**Data set: band gaps of crystals that contain sulfur**

We calculate the band gaps of 19 crystals that contain sulfur with HSE06@PBE, running GPAW, and collect the results in this table. The calculations start from structures already relaxed with PBEsol. We derive the mean atomic mass from the chemical formula, not from the calculations.

| crystal | mean atomic mass (u) | band gap (eV) |
|---|---|---|
| Pb7Te2S5 (C2/m) | 133 | 0.58 |
| CdPb2SeS2 (P-3m1) | 112 | 1.01 |
| Cd5Te4S (R3m) | 110 | 1.02 |
| LiSbS3 (R3c) | 45 | 1.11 |
| MgPbSeS (R3m) | 86 | 1.22 |
| Zn3Te2S (P3m1) | 81 | 1.23 |
| Zn3Hg3SeS5 (P3m1) | 86 | 1.35 |
| ZnPb4SeS4 (Cm) | 110 | 1.40 |
| Zr2SN2 (P-3m1) | 49 | 1.64 |
| ZrHf3S8 (Pmm2) | 74 | 1.67 |
| ZnCd5S6 (R3) | 68 | 2.25 |
| Y3AgTeSeS3 (P-6) | 75 | 2.49 |
| CsRbPt3S4 (Fmm2) | 104 | 2.58 |
| AlGaAg2S4 (I-4) | 55 | 2.64 |
| Mg4Te2SeS (P1) | 58 | 2.81 |
| Mg3Zn3SeS5 (P3m1) | 42 | 2.88 |
| RbHS (P2_1/m) | 40 | 4.25 |
| MgSO4 (I-4) | 20 | 7.45 |
| KHSO4 (P2_1/c) | 19 | 7.54 |

In most cases, a crystal whose band gap is larger has a lower mean atomic mass. The tendency does not hold for CsRbPt3S4 and LiSbS3. Although CsRbPt3S4 has a larger band gap (2.58 eV, against 1.11 eV for LiSbS3), its mean atomic mass of 104 u is higher than the 45 u of LiSbS3.